Maximum zone-centre phonon frequency without LO shift, net spin moment per atom and density of crystals that contain iron

The table below lists maximum zone-centre phonon frequency without LO shift, net spin moment per atom and density for 7 crystals that contain iron. All values were calculated with PBE in Quantum ESPRESSO 7.5.

```
crystal    structure  max. phonon at Γ, no LO shift (cm⁻¹)  net moment per atom (μB)  density (g/cm³)
Na2LiFeF6      P-3m1                                 618.6                       0.5             2.77
K2LiFeF6       P-3m1                                 573.5                       0.5             2.83
Rb2LiFeF6      P-3m1                                 551.1                       0.5             3.52
Cs2LiFeF6      P-3m1                                 528.8                       0.5             4.02
FeNi2         I4/mmm                                 280.8                       1.3             8.59
Fe2CoPd       P4/mmm                                 255.5                       1.9             9.05
FeCo2Pt      Heusler                                 194.9                       1.7            12.06
```

In this set, the maximum zone-centre phonon frequency without LO shift spans 194.9 cm⁻¹ (FeCo2Pt) to 618.6 cm⁻¹ (Na2LiFeF6). Ranked by the maximum zone-centre phonon frequency without LO shift, the crystals appear in precisely the opposite sequence to their ranking by the density. As is usual for PBE, volumes are slightly larger than measured and densities slightly lower. Calculations of this kind do not show whether all of these crystals can be made, and some of them exist only on paper.